Young's modulus, volume per atom and maximum zone-centre phonon frequency without LO shift in a set of crystals of space group Pmmm

The following table gives the Young's modulus, volume per atom and maximum zone-centre phonon frequency without LO shift for 18 crystals of space group Pmmm. The values are results of PET-OMat-S calculations run in UPET.

| crystal | Young's modulus (GPa) | volume per atom (Å³) | max. phonon at Γ, no LO shift (cm⁻¹) |
|---|---|---|---|
| Cr3GaB4 | 282.4 | 8.82 | 907.9 |
| HfTi2TaO8 | 246.8 | 11.62 | 790.5 |
| HfNbVIrO8 | 226.8 | 11.77 | 762.3 |
| NbCr3C4 | 336.9 | 9.39 | 708.3 |
| HfTa3C4 | 458.3 | 11.51 | 661.7 |
| TiTaAlCo | 134.9 | 14.90 | 390.6 |
| Ti2TaNbSi4 | 150.6 | 15.45 | 384.5 |
| HfTiTa2Si4 | 155.3 | 16.02 | 381.9 |
| Al3Co4Ge | 178.2 | 11.74 | 369.2 |
| TiTaPtRu | 199.0 | 15.75 | 263.4 |
| FeCoPt2 | 235.9 | 13.11 | 250.0 |
| CuRh3 | 257.3 | 13.57 | 235.2 |
| MnFePdPt | 170.3 | 14.38 | 230.7 |
| Ni2AuIr | 204.4 | 13.54 | 228.0 |
| Ce4Cu2AuPd | 62.0 | 21.42 | 175.7 |
| InNiAu2 | 79.7 | 16.88 | 162.9 |
| Nd2Zn3Tl3 | 56.9 | 24.58 | 123.3 |
| CdPb3Te3Se | 49.7 | 32.40 | 120.2 |

In general, the volume per atom is smaller where the Young's modulus is higher. Against this tendency, CuRh3 has a higher Young's modulus than Al3Co4Ge (257.3 GPa and 178.2 GPa) but a larger volume per atom (13.57 Å³ and 11.74 Å³). The comparison between HfTa3C4 and Cr3GaB4 yields an additional exception, since HfTa3C4 combines the higher Young's modulus (458.3 GPa versus 282.4 GPa) with a volume per atom that is larger than that of Cr3GaB4 (11.51 Å³ versus 8.82 Å³). The 4 crystals that contain hafnium have a mean Young's modulus of 271.8 GPa, compared with 171.3 GPa for the remaining ones. The highest Young's modulus in the table belongs to HfTa3C4 (458.3 GPa), whereas the lowest Young's modulus is found for CdPb3Te3Se (49.7 GPa).